We calculated the mean nearest-neighbour distance, band gap and density of 20 crystals that contain tellurium with PBE, using SIESTA. The values are collected below. Mean atomic masses come directly from the formulas, not from the calculations. PBE tends to give band gaps below the measured values.

| crystal | structure | mean atomic mass (u) | mean nearest-neighbour distance (Å) | band gap (eV) | density (g/cm³) |
|---|---|---|---|---|---|
| HgTe | rock salt | 164.09 | 3.03 | 0.00 | 9.772 |
| AuTe2I | Pmma | 144.77 | 2.93 | 0.00 | 7.408 |
| HfWTe8 | P422 | 138.31 | 2.90 | 0.00 | 7.388 |
| Rb2HfCdTe4 | P-6m2 | 121.53 | 3.01 | 0.00 | 4.710 |
| Cs2Y2Cd2Te5Se | Amm2 | 115.45 | 3.02 | 1.54 | 5.126 |
| ReTeS | F-43m | 115.29 | 2.52 | 0.00 | 8.612 |
| Zn3Cd5Te8 | Cm | 111.19 | 2.78 | 0.68 | 5.371 |
| ZnCdTe2 | R3m | 108.25 | 2.75 | 0.68 | 5.346 |
| Cd2TeSe | P-3m1 | 107.85 | 2.95 | 0.00 | 6.821 |
| MnCdTe2 | R-3m | 105.64 | 2.93 | 0.00 | 6.681 |
| MgCd2Te3 | I-4m2 | 105.32 | 2.85 | 1.17 | 4.867 |
| GeTe | rock salt | 100.11 | 3.03 | 0.38 | 5.965 |
| InAgTeS | Cc | 95.59 | 2.63 | 0.22 | 5.224 |
| In2TeN | R-3m | 92.81 | 2.67 | 0.00 | 7.167 |
| Sn2TeS3 | Ima2 | 76.87 | 2.68 | 0.00 | 4.702 |
| MgTe | zinc blende | 75.95 | 2.83 | 2.40 | 3.606 |
| BeTe | zinc blende | 68.31 | 2.45 | 2.47 | 5.038 |
| SrLi4Te2Br2 | P4/mmm | 58.93 | 2.81 | 2.36 | 3.215 |
| NaCrTeS4 | P2/m | 47.26 | 2.54 | 0.54 | 3.242 |
| Mg5Zn3TeSeS6 | Cm | 44.79 | 2.45 | 1.39 | 3.087 |

The highest density in the table belongs to HgTe (9.772 g/cm³), the lowest to Mg5Zn3TeSeS6 (3.087 g/cm³). Sorting by mean atomic mass roughly sorts by density too: a higher mean atomic mass mostly goes with a higher density.

Rb2HfCdTe4 and In2TeN break the pattern. Rb2HfCdTe4 has the higher mean atomic mass, 121.53 u to 92.81 u, but its density is lower, 4.710 g/cm³ to 7.167 g/cm³. Rb2HfCdTe4 has the heavier atoms but still the lower density. The reason is its volume per atom of 42.8 Å³, against 21.5 Å³ for In2TeN. Density is mass over volume, and here the volume difference dominates. Cs2Y2Cd2Te5Se and ReTeS have nearly the same mean atomic mass (115.45 u and 115.29 u) but clearly different densities (5.126 g/cm³ and 8.612 g/cm³).